# Films with (11-20) faces: ionisation energy, minimum direct gap and electron affinity

This entry collects the ionisation energy, minimum direct gap and electron affinity of 18 films with (11-20) faces. All values come from PBE+D3 calculations run in GPAW. All structures were first relaxed with PBE, and the properties were then calculated on those geometries.

| crystal | crystal structure | film | ionisation energy (eV) | minimum direct gap (eV) | electron affinity (eV) |
|---|---|---|---|---|---|
| GePb3C2(11-20) | P3m1 | 6.0 Å | 3.6 | 0.38 | 3.37 |
| Ga2PN(11-20) | – | 8 Å, N at the surface | 5.1 | 0.84 | 4.31 |
| CdHgTeSe(11-20) | P3m1 | 11.4 Å | 5.3 | 0.87 | 4.38 |
| In3SbAsP(11-20) | P3m1 | 8.9 Å | 4.7 | 0.90 | 3.85 |
| InBSbP(11-20) | P3m1 | 7.9 Å | 4.7 | 1.03 | 3.92 |
| GaInAsP(11-20) | R3m | 8.3 Å | 5.1 | 1.22 | 3.93 |
| Mg2AsI(11-20) | R3m | 8.9 Å | 5.1 | 1.44 | 3.80 |
| Al2PN(11-20) | P3m1 | 5.2 Å | 5.4 | 1.63 | 3.97 |
| AlGaSbAs(11-20) | P3m1 | 4.2 Å | 5.2 | 1.71 | 3.55 |
| Zn2TeSe(11-20) | P3m1 | 8.4 Å | 5.6 | 1.85 | 3.70 |
| Ga2AsP(11-20) | – | 8 Å, As at the surface | 5.2 | 1.93 | 3.57 |
| AlH3(11-20) | R-3c | 9.0 Å | 6.6 | 2.31 | 4.63 |
| MgZnCdTe3(11-20) | P3m1 | 4.5 Å | 5.6 | 2.32 | 3.27 |
| MgZnSe2(11-20) | P3m1 | 8.3 Å | 6.0 | 2.36 | 3.69 |
| LiCuCl2(11-20) | P3m1 | 5.8 Å | 5.3 | 2.53 | 2.87 |
| ZnCdTe2(11-20) | P3m1 | 4.5 Å | 5.5 | 2.61 | 2.94 |
| ZnS(11-20) | wurtzite | 3.8 Å | 6.3 | 3.32 | 3.01 |
| Sr2IBrCl2(11-20) | R3m | 7.2 Å | 5.8 | 3.66 | 2.12 |

As a rule, though with exceptions, a crystal whose minimum direct gap is larger also has a higher ionisation energy. Among the crystals that break the pattern are Mg2AsI(11-20) and CdHgTeSe(11-20), where a larger minimum direct gap for Mg2AsI(11-20) (1.44 eV against 0.87 eV) goes with a lower ionisation energy (5.1 eV against 5.3 eV).

No crystal here exceeds Sr2IBrCl2(11-20) in minimum direct gap, and none falls below GePb3C2(11-20), whose value of 0.38 eV compares with 3.66 eV for Sr2IBrCl2(11-20). The 3 crystals that contain indium have a mean minimum direct gap of 1.05 eV, while the remaining ones average 1.98 eV.